**Computed net spin moments per atom, crystals that contain manganese**

The table lists net spin moments per atom for 10 crystals that contain manganese, calculated with LDA in GPAW. These calculations use structures previously relaxed with r2SCAN. The mean atomic mass is not a calculated result. It follows from the formula.

| crystal | net moment per atom (μB) | mean atomic mass (u) |
|---|---|---|
| Li7Mn4CoO12 (C2) | 0.55 | 21.64 |
| LiVMnF6 (P4_2nm) | 0.78 | 25.20 |
| MnNi3 (Cu3Au type) | 1.06 | 57.75 |
| Mn2Sb (P4/nmm) | 2.15 | 77.21 |
| CsMnI3 (P6_3/mmc) | 0.00 | 113.71 |
| Mn2PbTe2Se (Imm2) | 1.66 | 108.54 |
| Mn5FeSn2 (Amm2) | 2.19 | 70.99 |
| TiMnO3 (R3c) | 1.00 | 30.16 |
| MnCdS2 (Cm) | 0.00 | 57.87 |
| Li7Mn4RhO12 (C2) | 0.58 | 23.47 |

Across these entries the mean atomic mass and the net spin moment per atom vary without a clear pattern between them.